Calculations with PBE in GPAW supplied the density of states near the Fermi level and defect formation energy for the 9 point defects in crystals that contain carbon listed here.

| crystal | crystal structure | defect | DOS within 0.4 eV of the Fermi level (states/eV per atom) | defect formation energy (eV) |
|---|---|---|---|---|
| TaNb2C3 | P-3m1 | Nb-on-Ta antisite, cell of 24 atoms | 0.353 | 0.05 |
| ZrHfC2 | P4/mmm | C vacancy (next to 4 Hf and 2 Zr), cell of 31 atoms | 0.205 | 1.27 |
| TaC | P6_3mc | C vacancy (site 2 of 2), cell of 31 atoms | 0.438 | 1.40 |
| MoSi2C3 | P3m1 | Mo vacancy (site 1 of 2), cell of 47 atoms | 0.298 | 3.41 |
| TaSi3C4 | P3m1 | C-on-Si antisite (site 1 of 3), cell of 32 atoms | 0.227 | 3.83 |
| TaVC2 | R-3m | Ta vacancy, cell of 27 atoms | 0.390 | 4.25 |
| Hf2Ta3C5 | C2/m | Ta vacancy (site 2 of 2), cell of 29 atoms | 0.234 | 5.38 |
| WC | WC type | W vacancy, −3% biaxial strain in the (0001) plane, cell of 35 atoms | 0.247 | 5.94 |
| Zr3Ti2C5 | C2/m | Zr vacancy (site 1 of 2), cell of 29 atoms | 0.293 | 8.79 |

The highest density of states near the Fermi level in the table belongs to the C vacancy in TaC (0.438 states/eV per atom), the lowest to the C vacancy in ZrHfC2 (0.205 states/eV per atom). Within this set, defect formation energy and density of states near the Fermi level vary without an evident link.